# Table of formation energy and lattice parameter a for crystals of space group P3m1 that contain tellurium

We now look at 12 crystals of space group P3m1 that contain tellurium. Their formation energy and lattice parameter a, as given below, come from LDA calculations carried out in GPAW.

| crystal | formation energy (eV/atom) | a (Å) |
|---|---|---|
| Mg4TeSeS2 | -1.2472 | 4.16 |
| HfTeSe | -1.0748 | 3.73 |
| Mg5HgTe6 | -0.7242 | 4.51 |
| Cd6Te2SeS3 | -0.5179 | 4.24 |
| Zn2TeSe | -0.5018 | 4.07 |
| Cd5HgTe6 | -0.3285 | 4.52 |
| ZnBeCdTe3 | -0.3211 | 4.21 |
| MoTeSe | -0.3196 | 3.32 |
| Al3Ga5Te8 | -0.3176 | 4.02 |
| CdHgTeSe | -0.2885 | 4.40 |
| Hg2TeSe | -0.1707 | 4.42 |
| InAuTe2 | -0.1341 | 4.49 |

The largest lattice parameter a in the table belongs to Cd5HgTe6 (4.52 Å). The smallest lattice parameter a belongs to MoTeSe (3.32 Å). We find no clear connection between the formation energy and the lattice parameter a in these crystals. The 4 crystals that contain mercury have a mean lattice parameter a of 4.46 Å, while the others have a mean of 4.03 Å. ZnBeCdTe3 and MoTeSe have nearly the same formation energy (-0.3211 eV/atom and -0.3196 eV/atom), yet their values of lattice parameter a differ clearly: 4.21 Å against 3.32 Å. Calculations of this kind do not tell us whether all of these crystals can actually be made. Some of them exist only on paper.